# Minimum optical phonon frequency and volume per atom, crystals of two elements

Minimum optical phonon frequency and volume per atom were calculated for 11 crystals of two elements with vdW-DF-cx in SIESTA 5.4.2 and are collected below. The mean atomic mass needs no calculation and is given from the formula.

| crystal | min. optical phonon at Γ (cm⁻¹) | volume per atom (Å³) | mean atomic mass (u) |
|---|---|---|---|
| BaSe3 (P-42_1m) | 61.4 | 27.376 | 94 |
| TiSn (P6_3/mmc) | 14.8 | 26.700 | 83 |
| ZrNi2 (cubic Laves) | 86.3 | 13.609 | 70 |
| LaSc3 (Fm-3m) | 106.4 | 26.329 | 68 |
| Sb2S3 (R-3m) | 62.2 | 24.058 | 68 |
| TiCu (WC type) | 111.6 | 13.859 | 56 |
| Cu2O (Pn-3m) | 68.6 | 12.868 | 48 |
| GaN (wurtzite) | 142.3 | 11.666 | 42 |
| Ca2O (R-3m) | 129.2 | 20.901 | 32 |
| Si3N4 (P6_3/m) | 169.0 | 10.638 | 20 |
| BN (Fmm2) | 702.7 | 8.678 | 12 |

In most rows a higher mean atomic mass goes with a larger volume per atom. ZrNi2 and Ca2O go against the trend. Mean atomic mass: 70 u and 32 u. Volume per atom: 13.609 Å³ and 20.901 Å³, so the volume per atom of ZrNi2 is smaller. Range of volume per atom: from 8.678 Å³ for BN to 27.376 Å³ for BaSe3.